## Single layers and their ionisation energy and mean nearest-neighbour distance

The table we put together listed the ionisation energy and mean nearest-neighbour distance of 9 single layers, all calculated with WC in GPAW.

| crystal | ionisation energy (eV) | mean nearest-neighbour distance (Å) |
|---|---|---|
| ZrSnS4 | 6.5 | 2.55 |
| PbI2 | 6.3 | 3.22 |
| PtSnS4 | 6.1 | 2.42 |
| WS2 | 5.7 | 2.40 |
| MnBi2Te2Se2 | 5.0 | 2.84 |
| Tl2O | 4.9 | 2.51 |
| Tl2S | 4.7 | 2.87 |
| PbO | 4.7 | 2.31 |
| Tl2Se | 4.3 | 2.98 |

The largest mean nearest-neighbour distance in the table belonged to PbI2 (3.22 Å), and the smallest mean nearest-neighbour distance belonged to PbO (2.31 Å). Here mean nearest-neighbour distance did not follow ionisation energy in either direction in any clear way.